Band gaps for a set of crystals that contain oxygen

This table gives calculated band gaps for 14 crystals that contain oxygen. The method is PBEsol, and the calculations were done in FLEUR MaX-R8.1. The mean atomic mass is not a calculated result. It follows from the chemical formula.

```json
[
  {"crystal": "Sr2SnPbO6", "structure": "P4/mmm", "band gap (eV)": 0.0, "mean atomic mass (u)": 59.7},
  {"crystal": "GaCuO2", "structure": "P-6m2", "band gap (eV)": 0.0, "mean atomic mass (u)": 41.3},
  {"crystal": "CdO", "structure": "P4_2/mnm", "band gap (eV)": 0.0, "mean atomic mass (u)": 64.2},
  {"crystal": "InCoO3", "structure": "cubic perovskite", "band gap (eV)": 0.0, "mean atomic mass (u)": 44.4},
  {"crystal": "SrCaTiRuO6", "structure": "Pmmm", "band gap (eV)": 0.0, "mean atomic mass (u)": 37.3},
  {"crystal": "Zn3CdO4", "structure": "P-43m", "band gap (eV)": 0.2, "mean atomic mass (u)": 46.6},
  {"crystal": "Ga3InCu4O8", "structure": "P-3m1", "band gap (eV)": 0.6, "mean atomic mass (u)": 44.1},
  {"crystal": "GeSnO4", "structure": "P-4m2", "band gap (eV)": 0.7, "mean atomic mass (u)": 42.6},
  {"crystal": "SiSn3O8", "structure": "Cmmm", "band gap (eV)": 1.2, "mean atomic mass (u)": 42.7},
  {"crystal": "HfTiGe2O8", "structure": "P-1", "band gap (eV)": 1.8, "mean atomic mass (u)": 41.6},
  {"crystal": "MgZnO2", "structure": "P-3m1", "band gap (eV)": 1.9, "mean atomic mass (u)": 30.4},
  {"crystal": "HfSO", "structure": "P2_13", "band gap (eV)": 2.7, "mean atomic mass (u)": 75.5},
  {"crystal": "Zr4HfO10", "structure": "I4/m", "band gap (eV)": 3.4, "mean atomic mass (u)": 46.9},
  {"crystal": "Lu3YO6", "structure": "R3", "band gap (eV)": 3.8, "mean atomic mass (u)": 71.0}
]
```

The mean atomic mass does not follow the band gap in any consistent way here. Splitting the table helps here. The 3 crystals that contain hafnium have a mean band gap of 2.6 eV, the others one of 0.8 eV.